**Debye temperature, Young's modulus, Poisson's ratio and longitudinal speed of sound of crystals of space group C222_1**

Below are the Debye temperature, Young's modulus, Poisson's ratio and longitudinal speed of sound of 11 crystals of space group C222_1. All values were calculated with MACE-MPA-0 using MACE 0.3.16.

```
crystal     elastic Debye temperature (K)  Young's modulus (GPa)  Poisson's ratio  longitudinal speed of sound (km/s)
AlGaBN3                            842.46                  320.2             0.24                                9.13
SiCO4                              705.82                  134.0             0.08                                7.08
Si3GeSnC5                          705.51                  276.6             0.24                                8.38
Li2AlGaO4                          572.94                  122.5             0.27                                6.91
LuSc2TaO7                          515.79                  225.1             0.26                                6.26
AlPO4                              483.22                   55.1            -0.09                                5.16
NaLiAl2S4                          293.64                   32.6             0.35                                5.20
GeSn3C2                            292.59                   94.1             0.33                                4.70
Na2HgSiO4                          280.15                   54.0             0.36                                4.38
GePb3C2                            195.37                   63.6             0.32                                3.22
NaLiAl2Se4                         181.75                   22.5             0.37                                3.51
```

On the whole, the Young's modulus follows the Debye temperature upward, although some crystals may not fit the trend. NaLiAl2S4 and GePb3C2 go against this. The Debye temperature of NaLiAl2S4 is higher (293.64 K versus 195.37 K), but its Young's modulus, 32.6 GPa, is lower than the 63.6 GPa of GePb3C2. Likewise, AlPO4 has a higher Debye temperature than GeSn3C2 (483.22 K and 292.59 K), while its Young's modulus is lower, with 55.1 GPa for AlPO4 and 94.1 GPa for GeSn3C2.